**Maximum zone-centre phonon frequency without LO shift, bulk modulus, minimum optical phonon frequency and Young's modulus of crystals of space group P2 that contain silicon**

Calculations with MACE-MPA-0, run in MACE, gave the maximum zone-centre phonon frequency without LO shift, bulk modulus, minimum optical phonon frequency and Young's modulus of 13 crystals of space group P2 that contain silicon, which are listed in the table.

```json
[
  {"crystal": "SiSnS4", "max. phonon at Γ, no LO shift (cm⁻¹)": 453.2, "bulk modulus (GPa)": 22, "min. optical phonon at Γ (cm⁻¹)": 12.86, "Young's modulus (GPa)": 17.73},
  {"crystal": "Zr2TiVSi8", "max. phonon at Γ, no LO shift (cm⁻¹)": 364.1, "bulk modulus (GPa)": 149, "min. optical phonon at Γ (cm⁻¹)": 112.10, "Young's modulus (GPa)": 221.60},
  {"crystal": "ZrVSi4", "max. phonon at Γ, no LO shift (cm⁻¹)": 397.1, "bulk modulus (GPa)": 164, "min. optical phonon at Γ (cm⁻¹)": 128.69, "Young's modulus (GPa)": 259.00},
  {"crystal": "Zr2TiMoSi8", "max. phonon at Γ, no LO shift (cm⁻¹)": 351.4, "bulk modulus (GPa)": 168, "min. optical phonon at Γ (cm⁻¹)": 118.69, "Young's modulus (GPa)": 245.93},
  {"crystal": "ZrSiGePbO8", "max. phonon at Γ, no LO shift (cm⁻¹)": 691.6, "bulk modulus (GPa)": 175, "min. optical phonon at Γ (cm⁻¹)": 93.36, "Young's modulus (GPa)": 190.78},
  {"crystal": "ZrTiV4Si12", "max. phonon at Γ, no LO shift (cm⁻¹)": 418.8, "bulk modulus (GPa)": 180, "min. optical phonon at Γ (cm⁻¹)": 152.24, "Young's modulus (GPa)": 304.49},
  {"crystal": "ZrHfMoSi6", "max. phonon at Γ, no LO shift (cm⁻¹)": 352.0, "bulk modulus (GPa)": 185, "min. optical phonon at Γ (cm⁻¹)": 110.20, "Young's modulus (GPa)": 252.21},
  {"crystal": "HfSiGePbO8", "max. phonon at Γ, no LO shift (cm⁻¹)": 711.5, "bulk modulus (GPa)": 186, "min. optical phonon at Γ (cm⁻¹)": 107.19, "Young's modulus (GPa)": 216.10},
  {"crystal": "MgTa2SiO8", "max. phonon at Γ, no LO shift (cm⁻¹)": 841.4, "bulk modulus (GPa)": 186, "min. optical phonon at Γ (cm⁻¹)": 113.09, "Young's modulus (GPa)": 233.58},
  {"crystal": "ZrMoSi4", "max. phonon at Γ, no LO shift (cm⁻¹)": 377.1, "bulk modulus (GPa)": 193, "min. optical phonon at Γ (cm⁻¹)": 122.76, "Young's modulus (GPa)": 273.45},
  {"crystal": "HfTiTaSi6", "max. phonon at Γ, no LO shift (cm⁻¹)": 378.8, "bulk modulus (GPa)": 194, "min. optical phonon at Γ (cm⁻¹)": 110.59, "Young's modulus (GPa)": 295.98},
  {"crystal": "HfTaMoSi6", "max. phonon at Γ, no LO shift (cm⁻¹)": 373.7, "bulk modulus (GPa)": 216, "min. optical phonon at Γ (cm⁻¹)": 113.40, "Young's modulus (GPa)": 320.71},
  {"crystal": "TaNbSi4", "max. phonon at Γ, no LO shift (cm⁻¹)": 395.7, "bulk modulus (GPa)": 241, "min. optical phonon at Γ (cm⁻¹)": 123.40, "Young's modulus (GPa)": 370.93}
]
```

In this set, the Young's modulus was highest for TaNbSi4, with 370.93 GPa, and lowest for SiSnS4, with 17.73 GPa. Across the table, the minimum optical phonon frequency was generally higher for crystals whose Young's modulus was higher.

Against this tendency, HfTiTaSi6 had a higher Young's modulus than Zr2TiMoSi8 (295.98 GPa against 245.93 GPa) but a minimum optical phonon frequency that was lower (110.59 cm⁻¹ against 118.69 cm⁻¹). Averaged over the 4 crystals that contain tantalum, the Young's modulus was 305.30 GPa. For the other crystals, the mean was 220.14 GPa. We did not determine whether every crystal in the list can be made. Some of them exist only on paper, and calculations of this kind do not decide the question.